The band gap, electron affinity and ionisation energy of films with (110) faces from calculation

Below are the band gap, electron affinity and ionisation energy of 18 films with (110) faces, obtained from PBE0@PBE calculations in GPAW. Structural relaxation preceded these calculations and used PBE.

| crystal | crystal structure | film | band gap (eV) | electron affinity (eV) | ionisation energy (eV) |
|---|---|---|---|---|---|
| Cd2As2O7(110) | C2/m | 16.7 Å | 4.17 | 4.8 | 8.967 |
| HfSnO4(110) | I4_1/amd | 9.6 Å | 4.28 | 4.5 | 8.826 |
| ZnO(110) | zinc blende | 9.8 Å | 3.43 | 4.5 | 7.887 |
| SnS2(110) | I-42d | 6.5 Å | 3.43 | 4.3 | 7.741 |
| AlAs(110) | zinc blende | 10.1 Å | 2.05 | 4.0 | 6.099 |
| CsKSnCl6(110) | F-43m | 11.1 Å | 4.76 | 3.9 | 8.668 |
| InAlN2(110) | I-42d | 6.7 Å | 2.62 | 3.8 | 6.422 |
| GaN(110) | zinc blende | 11.3 Å | 3.27 | 3.7 | 6.975 |
| SiSe2(110) | I-42d | 8.0 Å | 3.55 | 3.7 | 7.243 |
| SiO2(110) | I-42d | 12.5 Å | 6.34 | 3.6 | 9.979 |
| Na2LiGaAs2(110) | Cmce | 9.2 Å | 1.97 | 2.8 | 4.809 |
| HfSiO4(110) | I4_1/amd | 7.0 Å | 6.74 | 2.8 | 9.512 |
| SiGe(110) | zinc blende | 6.0 Å, H-capped | 2.92 | 2.6 | 5.483 |
| TlI(110) | rock salt | 15.1 Å | 3.79 | 2.5 | 6.255 |
| AlN(110) | zinc blende | 12.4 Å | 4.66 | 2.3 | 7.011 |
| Mg2SO(110) | P4/mmm | 14.6 Å | 5.19 | 2.0 | 7.235 |
| SrCa2H2F4(110) | – | 10 Å, H at the surface | 6.28 | 0.7 | 7.005 |
| C(110) | diamond | 5.1 Å, H-capped | 3.87 | 0.6 | 4.457 |

Ordered by band gap, the crystals fall roughly into the same order of ionisation energy. The trend does not hold for SrCa2H2F4(110) relative to Cd2As2O7(110). The band gap is larger for SrCa2H2F4(110) (6.28 eV) than for Cd2As2O7(110) (4.17 eV), while the ionisation energy is lower for SrCa2H2F4(110) (7.005 eV) than for Cd2As2O7(110) (8.967 eV). A further exception is C(110), which has a larger band gap than InAlN2(110) (3.87 eV against 2.62 eV) but a lower ionisation energy (4.457 eV against 6.422 eV). Among these crystals, the band gap is largest for HfSiO4(110) (6.74 eV) and smallest for Na2LiGaAs2(110) (1.97 eV). The band gap is 6.34 eV for SiO2(110) and 6.28 eV for SrCa2H2F4(110), nearly equal, whereas the ionisation energy is clearly different at 9.979 eV and 7.005 eV respectively. A mean band gap of 2.73 eV is found for the 3 crystals that contain arsenic, compared with 4.34 eV for all others.